Band gap, volume per atom and density of crystals with the cubic perovskite structure: calculated values

The table lists the calculated band gap, volume per atom and density of 15 crystals with the cubic perovskite structure, obtained at the AM05 level with VASP 6.6.1. No calculation was needed for the mean atomic mass, which followed from each formula.

| crystal | band gap (eV) | mean atomic mass (u) | volume per atom (Å³) | density (g/cm³) |
|---|---|---|---|---|
| LaAlO3 | 3.47 | 42.8 | 10.7 | 6.62 |
| LaScO3 | 2.77 | 46.4 | 13.1 | 5.87 |
| HfPbO3 | 2.45 | 86.7 | 13.8 | 10.43 |
| PbZrO3 | 2.36 | 69.3 | 14.2 | 8.11 |
| PbTiO3 | 1.55 | 60.6 | 12.0 | 8.37 |
| KNbO3 | 1.51 | 36.0 | 12.7 | 4.71 |
| CsPbI3 | 1.35 | 144.2 | 50.7 | 4.72 |
| SrSnO3 | 1.29 | 50.9 | 13.5 | 6.27 |
| SrTaO3 | 0.00 | 63.3 | 13.0 | 8.06 |
| SrPbO3 | 0.00 | 68.6 | 15.5 | 7.33 |
| AlGaO3 | 0.00 | 28.9 | 9.6 | 5.00 |
| LaCrO3 | 0.00 | 47.8 | 11.4 | 6.93 |
| AlInO3 | 0.00 | 38.0 | 10.0 | 6.32 |
| LaVO3 | 0.00 | 47.6 | 11.4 | 6.95 |
| SrNbO3 | 0.00 | 45.7 | 13.0 | 5.84 |

No crystal in the table exceeded the volume per atom of CsPbI3, which came to 50.7 Å³, and none fell below the 9.6 Å³ of AlGaO3. Where the mean atomic mass was higher, the volume per atom was usually larger too. One exception was PbTiO3 compared with LaScO3. Its mean atomic mass was higher, at 60.6 u versus 46.4 u, but its volume per atom, at 12.0 Å³, was smaller than the 13.1 Å³ of LaScO3. The mean volume per atom was 21.2 Å³ for the 5 crystals that contain lead and 11.8 Å³ for the remainder.